### Table of maximum atomic spin moments: crystals that contain sulfur

The table collects calculated maximum atomic spin moments for 7 crystals that contain sulfur. The method was HSE06, and the unnamed program. The crystal structures had been relaxed beforehand with another method, LDA. Unlike the other columns, the mean atomic mass was not calculated but taken from the formula.

| crystal | mean atomic mass (u) | max. spin moment of an atom (μB) |
|---|---|---|
| CsTiSeS (Pmm2) | 73.0 | 0.80 |
| RbTiSeS (Pmm2) | 61.1 | 0.80 |
| KTiSeS (Pmm2) | 49.5 | 0.80 |
| TiVPb2S6 (Pmm2) | 70.6 | 0.97 |
| Cr2S3 (R-3) | 40.0 | 2.61 |
| MnS (rock salt) | 43.5 | 4.18 |
| MnZnS2 (P4/mmm) | 46.1 | 4.33 |

Among the crystals listed, 4 contain titanium. Their maximum atomic spin moment averages 0.84 μB, compared with 3.71 μB for the others. By and large, the mean atomic mass falls as the maximum atomic spin moment rises in this table, so that a larger maximum atomic spin moment usually means a lower mean atomic mass.

Not every pair fits, however. For TiVPb2S6 and KTiSeS the maximum atomic spin moment is 0.97 μB and 0.80 μB, and the mean atomic mass is 70.6 u and 49.5 u, so the larger maximum atomic spin moment here goes with the higher mean atomic mass. Another counter-example is provided by MnZnS2 and Cr2S3. Of the two, MnZnS2 has the larger maximum atomic spin moment (4.33 μB against 2.61 μB), but its mean atomic mass (46.1 u) is higher than that of Cr2S3 (40.0 u).